# Net spin moment per atom and surface energy in films with (11-20) faces from calculations

For 7 films with (11-20) faces, the net spin moment per atom and surface energy were calculated with PBE. The calculations were done in FLEUR. The table shows the results.

| crystal | crystal structure | film | net moment per atom (μB) | surface energy (J/m²) |
|---|---|---|---|---|
| Ni(11-20) | hcp | 7.5 Å | 0.69 | 2.209 |
| Co2Ir(11-20) | CdI2 type | 6.6 Å | 1.31 | 2.440 |
| FeNi(11-20) | R-3m | 8.8 Å | 1.73 | 2.234 |
| GdYSb2(11-20) | R-3m | 4.4 Å | 1.75 | 0.854 |
| GdInN2(11-20) | R-3m | 7.0 Å | 1.75 | 1.517 |
| CrTe(11-20) | NiAs type | 4.1 Å | 2.00 | 0.275 |
| MnTe(11-20) | NiAs type | 8.4 Å | 2.14 | 0.425 |

The columns for surface energy and net spin moment per atom show a trend. The net spin moment per atom mostly decreases as the surface energy increases. The trend does not hold for Co2Ir(11-20) and Ni(11-20). Co2Ir(11-20) has a surface energy of 2.440 J/m², while Ni(11-20) has 2.209 J/m². However, Co2Ir(11-20) has a net spin moment per atom of 1.31 μB, which is larger than the 0.69 μB of Ni(11-20). Ni(11-20) has a surface energy of 2.209 J/m², and FeNi(11-20) has 2.234 J/m². These are nearly the same. Their values of net spin moment per atom, 0.69 μB and 1.73 μB, are clearly different.